The table lists 19 point defects in crystals that contain molybdenum. For each, the change in volume per atom and distance to the site's neighbours come from EAM calculations run in LAMMPS.

```json
[
  {"crystal": "W2Mo", "crystal structure": "I4/mmm", "defect": "Fe-doped, cell of 27 atoms", "change in volume (%)": -0.81, "mean distance to neighbours (Å)": 2.7076},
  {"crystal": "Mo", "crystal structure": "bcc", "defect": "6.25% W", "change in volume (%)": 0.18, "mean distance to neighbours (Å)": 2.7323},
  {"crystal": "WMo4", "crystal structure": "C2/m", "defect": "6.25% Ta", "change in volume (%)": 0.56, "mean distance to neighbours (Å)": 2.7377},
  {"crystal": "W2Mo5", "crystal structure": "C2/m", "defect": "Ta-doped, cell of 28 atoms", "change in volume (%)": 0.41, "mean distance to neighbours (Å)": 2.7436},
  {"crystal": "W5Mo", "crystal structure": "Cmmm", "defect": "5% Ta", "change in volume (%)": 0.45, "mean distance to neighbours (Å)": 2.7451},
  {"crystal": "WMo3", "crystal structure": "Cmmm", "defect": "16.7% Ta", "change in volume (%)": 1.54, "mean distance to neighbours (Å)": 2.7503},
  {"crystal": "Ti2Mo5", "crystal structure": "Fmmm", "defect": "10% Ta", "change in volume (%)": 1.00, "mean distance to neighbours (Å)": 2.7690},
  {"crystal": "WMo2", "crystal structure": "CdI2 type", "defect": "25% Zr", "change in volume (%)": 1.99, "mean distance to neighbours (Å)": 2.7738},
  {"crystal": "TaMo", "crystal structure": "Cmmm", "defect": "W-doped, cell of 32 atoms", "change in volume (%)": -0.33, "mean distance to neighbours (Å)": 2.7871},
  {"crystal": "WMo", "crystal structure": "Pmmm", "defect": "25% Zr", "change in volume (%)": 3.17, "mean distance to neighbours (Å)": 2.8003},
  {"crystal": "TaWMo2", "crystal structure": "P2/m", "defect": "12.5% Zr", "change in volume (%)": 0.54, "mean distance to neighbours (Å)": 2.8013},
  {"crystal": "TiMo2", "crystal structure": "Fmmm", "defect": "12.5% Zr", "change in volume (%)": 0.74, "mean distance to neighbours (Å)": 2.8226},
  {"crystal": "PtMo3", "crystal structure": "Pm-3n", "defect": "Ag-doped, cell of 32 atoms", "change in volume (%)": 0.35, "mean distance to neighbours (Å)": 2.8347},
  {"crystal": "Ta2WMo2", "crystal structure": "I4mm", "defect": "10% Pb", "change in volume (%)": 2.98, "mean distance to neighbours (Å)": 2.9030},
  {"crystal": "Ta3WMo3", "crystal structure": "R3m", "defect": "Ti-doped, −2.25% biaxial strain in the (0001) plane, cell of 28 atoms", "change in volume (%)": -0.06, "mean distance to neighbours (Å)": 2.9435},
  {"crystal": "TiMo3", "crystal structure": "Pm-3n", "defect": "Ta-doped, cell of 32 atoms", "change in volume (%)": 0.34, "mean distance to neighbours (Å)": 2.9591},
  {"crystal": "Ta3WMo2", "crystal structure": "Amm2", "defect": "12.5% Ag", "change in volume (%)": 0.77, "mean distance to neighbours (Å)": 2.9998},
  {"crystal": "W7Mo", "crystal structure": "P-4m2", "defect": "14.3% Zr", "change in volume (%)": 2.95, "mean distance to neighbours (Å)": 3.0069},
  {"crystal": "ZrMo2", "crystal structure": "I4_1/amd", "defect": "Ti-doped, −0.8% biaxial strain in the (001) plane, cell of 24 atoms", "change in volume (%)": -0.29, "mean distance to neighbours (Å)": 3.1491}
]
```

I see no clear link between the distance to the site's neighbours and the change in volume per atom here. WMo with 25% Zr has the largest change in volume per atom in the table (3.17 %). The smallest change in volume per atom belongs to Fe-doped W2Mo (−0.81 %).